Below are the mean nearest-neighbour distance and surface energy of 20 films that contain cobalt, as calculated using MEAM in LAMMPS.

| crystal | crystal structure | film | mean nearest-neighbour distance (Å) | surface energy (J/m²) |
|---|---|---|---|---|
| Fe5Co2(110) | C2/m | 3.8 Å | 2.42 | 2.3 |
| Al3CoNi2(100) | Cmmm | 6.1 Å | 2.43 | 1.6 |
| MnCo3(110) | P4/mmm | 7.9 Å | 2.43 | 1.8 |
| Fe3Co(010) | Cmmm | 5.9 Å | 2.43 | 2.3 |
| Fe3CoNi2(010) | C2/m | 7.2 Å | 2.43 | 2.1 |
| Fe5Co(010) | Cmmm | 6.0 Å | 2.44 | 2.3 |
| CoCu(11-20) | WC type | 8.7 Å | 2.44 | 1.7 |
| CoNi6(100) | C2/m | 9.9 Å | 2.45 | 1.9 |
| Fe3Co2Ni(010) | Cmmm | 17.5 Å | 2.46 | 2.3 |
| Co6Pd(100) | C2/m | 12.6 Å | 2.46 | 2.1 |
| MnCoNi2(110) | Pmmm | 6.2 Å | 2.47 | 1.6 |
| Fe4Co(001) | I4/mmm | 21.4 Å | 2.47 | 2.5 |
| CoNi2(100) | C2/m | 18.0 Å | 2.48 | 1.7 |
| FeCoNi(100) | C2/m | 18.1 Å | 2.48 | 1.8 |
| Co3Pd2(001) | C2/m | 4.1 Å | 2.49 | 2.2 |
| TiCo(110) | CsCl type | 10.4 Å | 2.50 | 2.8 |
| CoCu5(001) | P2/m | 18.5 Å | 2.53 | 1.2 |
| CoPd(11-20) | WC type | 5.3 Å | 2.55 | 2.0 |
| Al6Co(010) | Immm | 7.5 Å | 2.55 | 1.1 |
| CoPt(110) | P4/mmm | 7.6 Å | 2.59 | 2.4 |

Of the crystals listed, TiCo(110) has the highest surface energy (2.8 J/m²) and Al6Co(010) the lowest (1.1 J/m²). For this set of crystals, knowing the surface energy gives little guide to the mean nearest-neighbour distance.